The lattice parameter b, density and mean nearest-neighbour distance given below for 9 crystals of space group P2 that contain oxygen come from calculations with PET-OMat-S in UPET 0.3.1.

\begin{tabular}{lrrr}
\hline
crystal & b (Å) & density (g/cm³) & mean nearest-neighbour distance (Å) \\
\hline
Fe2WMoO8 & 5.7839 & 6.1 & 1.9069 \\
MgCuW2O8 & 5.8041 & 7.1 & 1.9098 \\
MgZnW2O8 & 5.7712 & 7.0 & 1.9175 \\
MgCdW2O8 & 5.8855 & 7.1 & 1.9341 \\
HfTi2VO8 & 5.4534 & 5.1 & 1.9363 \\
MgHgW2O8 & 5.9422 & 7.9 & 1.9388 \\
ScTa2AlO8 & 5.6489 & 7.0 & 1.9427 \\
Sc2TaNbO8 & 5.7603 & 5.7 & 1.9700 \\
HfSn3O8 & 5.8125 & 7.4 & 2.0592 \\
\hline
\end{tabular}

As a rule, though not in every case, the crystals with a larger lattice parameter b are also those with a higher density. Fe2WMoO8 and ScTa2AlO8 go against this tendency: with a lattice parameter b of 5.7839 Å, Fe2WMoO8 exceeds ScTa2AlO8 (5.6489 Å) in this respect, yet its density, 6.1 g/cm³, is lower than that of ScTa2AlO8, 7.0 g/cm³.

Taken as a group, the 5 crystals that contain tungsten average 5.8374 Å in lattice parameter b, against 5.6688 Å for all other entries. Each step down the group increases the lattice parameter b, as the series MgZnW2O8 5.7712 Å, MgCdW2O8 5.8855 Å, MgHgW2O8 5.9422 Å shows.